## Elastic constant C11, elastic constant C12, elastic constant C44 and lattice parameter a of crystals with the Heusler structure that contain silver

This table lists the elastic constant C11, elastic constant C12, elastic constant C44 and lattice parameter a of 8 crystals with the Heusler structure that contain silver, which I calculated with PET-OMat-S in UPET 0.3.1.

| crystal | C11 (GPa) | C12 (GPa) | C44 (GPa) | a (Å) |
|---|---|---|---|---|
| CoAg2Pb | 63.8 | 83 | 16.76 | 6.73 |
| Al2CuAg | 84.3 | 107 | 17.79 | 6.21 |
| TbGaAg2 | 81.0 | 72 | 24.18 | 6.85 |
| Li2AgBi | 28.3 | 37 | 27.28 | 6.75 |
| MgCd2Ag | 52.6 | 62 | 35.84 | 6.85 |
| Ni2CuAg | 144.7 | 150 | 83.58 | 5.89 |
| NiAg2Ru | 121.8 | 144 | 85.55 | 6.26 |
| TaAgIr2 | 219.6 | 252 | 134.73 | 6.35 |

Most crystals with a higher elastic constant C12 also come out with a higher elastic constant C11. Against this tendency, the elastic constant C11 of CoAg2Pb (63.8 GPa) is lower than that of TbGaAg2 (81.0 GPa), although CoAg2Pb has a higher elastic constant C12 (83 GPa against 72 GPa). Of all the crystals here, TaAgIr2 has the highest elastic constant C11 (219.6 GPa) and Li2AgBi the lowest elastic constant C11 (28.3 GPa).